The values of density of states near the Fermi level, mean nearest-neighbour distance and density in the table come from optB88-vdW calculations in SIESTA on 10 crystals that contain molybdenum.

| crystal | structure | DOS within 0.2 eV of the Fermi level (states/eV per atom) | mean nearest-neighbour distance (Å) | density (g/cm³) |
|---|---|---|---|---|
| NiMo | CsCl type | 1.581 | 2.592 | 9.6 |
| TaMoTe2S2 | P3m1 | 0.594 | 2.583 | 7.1 |
| NiMo3 | Cu3Au type | 0.836 | 2.739 | 9.9 |
| MoGe | P6/mmm | 0.628 | 2.690 | 7.5 |
| WMo3N4 | P-3m1 | 0.388 | 2.178 | 10.7 |
| TaMoS4 | P-6m2 | 0.409 | 2.461 | 5.9 |
| VMoS4 | P-6m2 | 0.287 | 2.403 | 4.2 |
| TiMoSi2 | P2_1/m | 0.577 | 2.533 | 5.6 |
| MoSnS4 | P2/m | 0.388 | 2.469 | 4.5 |
| MoPI | P-6m2 | 0.846 | 2.623 | 5.6 |

- Crystals with a higher density of states near the Fermi level mostly have a larger mean nearest-neighbour distance as well.
- NiMo and NiMo3 run against this tendency: NiMo has the higher density of states near the Fermi level of the two (1.581 states/eV per atom against 0.836 states/eV per atom), yet its mean nearest-neighbour distance, 2.592 Å, is smaller than that of NiMo3, 2.739 Å.
- The mean nearest-neighbour distance reaches its maximum for NiMo3 (2.739 Å) and its minimum for WMo3N4 (2.178 Å).